# Comparing point defects in crystals that contain bromine by gap between filled and empty levels, change in volume per atom and substitution energy

Here we look at 6 point defects in crystals that contain bromine. For each one, the table gives the gap between filled and empty levels, change in volume per atom and substitution energy as calculated with PBE using the unnamed plane-wave code.

```
crystal,crystal structure,defect,gap between filled and empty levels (eV),change in volume (%),substitution energy (eV)
Ag3Br2Cl,P-3m1,"Hg-doped, cell of 24 atoms",0.000,1.82,0.5
Cs2BrCl,R-3m,"Se-doped, cell of 28 atoms",0.000,0.32,3.0
Ag4Br3Cl,Pm-3m,"Zn-doped, cell of 32 atoms",0.000,-0.08,0.3
SrHBr,P4/nmm,"Cl-doped, cell of 48 atoms",3.853,-0.58,-0.4
AuBr,Fddd,"S-doped, +2% biaxial strain in the (110) plane, cell of 32 atoms",0.326,-1.11,0.9
KBa2AsBr2,P-6m2,"Ca-doped, cell of 24 atoms",1.085,-2.14,0.4
```

As a general pattern, the gap between filled and empty levels tends to be smaller where the change in volume per atom is larger. Some crystals may not follow it. Not every pair follows it. Compare Cl-doped SrHBr and S-doped AuBr: the change in volume per atom of Cl-doped SrHBr is -0.58 %, that of S-doped AuBr is -1.11 %, but for the gap between filled and empty levels we find 3.853 eV for Cl-doped SrHBr and 0.326 eV for S-doped AuBr, so the gap between filled and empty levels of Cl-doped SrHBr is larger. Splitting the table into two groups helps. Those that contain chlorine, 3 crystals in all, average 0.69 % in change in volume per atom, compared with -1.28 % for the rest. Looking down the column, Hg-doped Ag3Br2Cl has the largest change in volume per atom in the table (1.82 %), while Ca-doped KBa2AsBr2 has the smallest (-2.14 %).

All defects here are neutral. Their energies refer to atoms exchanged with the pure elements.